## Densities of states near the Fermi level for a set of crystals that contain selenium

I calculated the densities of states near the Fermi level of 6 crystals that contain selenium with LDA, using Elk, and collected the results in the table below. Before these calculations, the crystal structures were relaxed with rVV10. The mean atomic mass follows from the chemical formula alone, so it is not a computed result.

```
crystal	structure	DOS within 0.2 eV of the Fermi level (states/eV per atom)	mean atomic mass (u)
PtSnSe4	P-3m1	0.207	105
WSnSe2S2	P3m1	0.271	87
NbWSe4	P-6m2	0.485	99
PdSe2	P6_3/mmc	0.607	88
NbSe2	P-3m1	0.638	84
CrSe2	P-3m1	0.657	70
```

Crystals with a higher mean atomic mass mostly have a lower density of states near the Fermi level. This does not hold for NbWSe4 and WSnSe2S2: NbWSe4 has the higher mean atomic mass of the two, 99 u against 87 u, and still the higher density of states near the Fermi level, 0.485 states/eV per atom against 0.271 states/eV per atom.